# Results for crystals that contain sulfur, band gaps

With SCAN in VASP 6.6.1, the band gaps were calculated for 15 crystals that contain sulfur. The results are listed in the table. Before these calculations, the structures had been relaxed with HSE06. The mean atomic mass is not a result of the calculations. It follows from the formula.

```
crystal	structure	band gap (eV)	mean atomic mass (u)
MgS	wurtzite	4.1	28
CaS	P6_3/mmc	3.2	36
AlCu2BS4	I-4	2.2	37
MnS	wurtzite	1.0	43
Zr2HfTiS2O6	C2	1.6	47
Mg6Se5S	C2/m	2.5	48
AlAgS2	I-42d	2.4	50
Zr2HfTiS6O2	C2	1.1	53
Zn2InCuS4	I-42m	1.1	55
Zr2HfTiS8	C222	0.4	55
AgGaS2	I-42d	1.4	60
MgHgS2	Cm	1.4	72
Pt8SeS7	P1	0.4	117
Pt2SeS	P4_2	0.3	125
Pt4Se3S	P-1	0.3	131
```

When the crystals are compared, a higher mean atomic mass is usually matched by a smaller band gap. AgGaS2 is an exception. Its mean atomic mass is higher than that of MnS (60 u against 43 u). Yet its band gap, 1.4 eV, is larger than that of MnS, 1.0 eV. If only the 3 crystals that contain platinum are taken, the mean band gap is 0.3 eV. For the others, the mean is 1.9 eV.